## Table of lattice thermal conductivity at 300 K, bulk modulus and Poisson's ratio for crystals that contain silicon

The following table holds results for 6 crystals that contain silicon, namely their lattice thermal conductivity at 300 K, bulk modulus and Poisson's ratio. These were computed with PBEsol in VASP. No calculation is involved in the mean atomic mass, which is obtained from the formula.

\begin{tabular}{lrrrrr}
\hline
crystal & structure & mean atomic mass (u) & lattice thermal conductivity at 300 K (W/(m K)) & bulk modulus (GPa) & Poisson's ratio \\
\hline
Si3N4 & I-43d & 20 & 186.6 & 261.1 & 0.2639 \\
OsSi & P2\_13 & 109 & 15.3 & 233.6 & 0.3393 \\
Si7C & I-42m & 26 & 73.7 & 113.8 & 0.2318 \\
Si7Ge & I-42m & 34 & 48.9 & 90.8 & 0.2268 \\
SiGe & R-3m & 50 & 52.5 & 81.0 & 0.2184 \\
Si2As2O & Cmc2\_1 & 44 & 12.5 & 32.0 & 0.1439 \\
\hline
\end{tabular}

At 0.3393, the Poisson's ratio of OsSi is the highest in this set, while Si2As2O has the lowest Poisson's ratio, 0.1439. The bulk modulus mostly follows the Poisson's ratio, so that a higher Poisson's ratio tends to come with a higher bulk modulus. Si3N4 and OsSi are one counterexample. The Poisson's ratio of OsSi (0.3393) is higher than that of Si3N4 (0.2639), but the bulk modulus of OsSi (233.6 GPa) is lower than that of Si3N4 (261.1 GPa).